Values of band gaps for a set of crystals that contain fluorine

This table lists the band gaps of 8 crystals that contain fluorine. The values were calculated with LAK in VASP. All structures had already been relaxed with rev-vdW-DF2. The calculations here used those structures. Do not count the mean atomic mass among the results. You can work it out from the formula.

| crystal | band gap (eV) | mean atomic mass (u) |
|---|---|---|
| WSbF (P-6m2) | 0.00 | 108 |
| WAsF (P-6m2) | 0.00 | 93 |
| WPF (P-6m2) | 0.00 | 78 |
| CuBiNF (R3m) | 0.17 | 76 |
| Sn2OF2 (C2/m) | 2.75 | 58 |
| BePbF4 (Pnma) | 5.80 | 49 |
| SrBeF4 (Pmmn) | 7.81 | 29 |
| BeGeF4 (Pnma) | 5.66 | 26 |

- The mean band gap is 6.42 eV for the 3 crystals that contain beryllium. It is 0.58 eV for the others in the table.
- A rough rule holds in this set. A higher mean atomic mass tends to come with a smaller band gap. Treat it as a tendency only.
- Not every pair follows the trend. For BePbF4 the mean atomic mass is 49 u and the band gap is 5.80 eV. For BeGeF4 they are 26 u and 5.66 eV. So BePbF4 has the higher mean atomic mass, but its band gap is larger.